Calculated minimum direct gaps for crystals that contain tin

For 18 crystals that contain tin, I give the minimum direct gaps below. These are calculated values, obtained with r2SCAN as implemented in VASP 6.6.1. Structures had been relaxed with PBEsol prior to these runs. The mean atomic mass needs no calculation. It is fixed by the formula.

| crystal | structure | minimum direct gap (eV) | mean atomic mass (u) |
|---|---|---|---|
| GeSnTeS | R3m | 0.213 | 87.75 |
| SnPbO3 | cubic perovskite | 3.364 | 74.78 |
| ZrSnPb2O6 | P4mm | 3.068 | 72.03 |
| Ti2SnPb3O9 | Pm | 2.542 | 65.34 |
| Hf3SnO8 | P3m1 | 4.467 | 65.18 |
| HfSn5N8 | F-43m | 1.280 | 63.15 |
| HfSnO4 | P2_12_12 | 3.808 | 60.20 |
| SiSn6O8 | P6_3mc | 1.967 | 57.89 |
| BaSrZrSnO6 | F-43m | 5.133 | 53.09 |
| ZrHfSn2O8 | I-4 | 3.822 | 52.93 |
| Zr2HfSnO8 | I-4 | 4.499 | 50.64 |
| Sr2ZrSnO6 | I4/m | 4.814 | 48.12 |
| ZnSnO3 | C2/m | 2.252 | 46.42 |
| Zn2GeSn2O8 | C2/m | 2.355 | 43.75 |
| SiGeSnN4 | Pm | 1.984 | 39.35 |
| Si2Ge3SnN8 | Pm | 2.699 | 36.06 |
| SnSiO4 | P-42_1m | 2.726 | 35.13 |
| Si3SnO8 | P3 | 4.124 | 27.58 |

I find no clear link between the mean atomic mass and the minimum direct gap for these crystals.